**Comparing crystals of space group I4mm by density of states near the Fermi level, mean nearest-neighbour distance and net spin moment per atom**

Using r2SCAN in VASP, we calculated the density of states near the Fermi level, mean nearest-neighbour distance and net spin moment per atom of 6 crystals of space group I4mm, and the results are collected in the table below.

| crystal | DOS within 0.2 eV of the Fermi level (states/eV per atom) | mean nearest-neighbour distance (Å) | net moment per atom (μB) |
|---|---|---|---|
| CoCuPt | 0.55 | 2.56 | 0.8 |
| CoNiPt | 0.80 | 2.52 | 1.0 |
| FeCoNi | 0.73 | 2.46 | 1.8 |
| Nb2VCN2 | 0.45 | 2.11 | 0.3 |
| ZrCr2CN2 | 0.39 | 2.07 | 0.9 |
| SrMnInO4 | 0.20 | 2.03 | 0.6 |

Where the density of states near the Fermi level is higher, the net spin moment per atom is usually larger as well. The trend is not without exceptions. The density of states near the Fermi level of CoCuPt is higher than that of ZrCr2CN2, 0.55 states/eV per atom compared with 0.39 states/eV per atom, but the net spin moment per atom of CoCuPt is smaller: 0.8 μB against 0.9 μB. Averaged over the 3 crystals that contain cobalt, the net spin moment per atom is 1.2 μB. For the others, it is 0.6 μB.